Table of work function and density of states near the Fermi level: films that contain molybdenum

We calculated the work function and density of states near the Fermi level of 7 films that contain molybdenum with revPBE, using SIESTA. The results are collected in the table. We took the crystal structures from an earlier relaxation with PBE.

| crystal | crystal structure | film | work function (eV) | DOS within 0.2 eV of the Fermi level (states/eV per atom) |
|---|---|---|---|---|
| ZrMoTe8(100) | P422 | 6.6 Å | 4.3 | 0.63 |
| TaNbMo3(11-20) | R3m | 6.8 Å | 4.2 | 1.10 |
| IrMoO5(010) | Amm2 | 7.9 Å | 5.1 | 0.33 |
| TiCo2MoSi2(100) | Pmn2_1 | 7.2 Å | 4.1 | 0.97 |
| Mo2C(001) | Pbcn | 5.2 Å | 3.7 | 0.68 |
| W4Mo(010) | Fmmm | 6.7 Å | 4.5 | 0.92 |
| ZrMoN2(11-20) | P-6m2 | 5.5 Å | 2.8 | 0.28 |

Sorting the crystals by density of states near the Fermi level does not bring the work function into any recognisable order.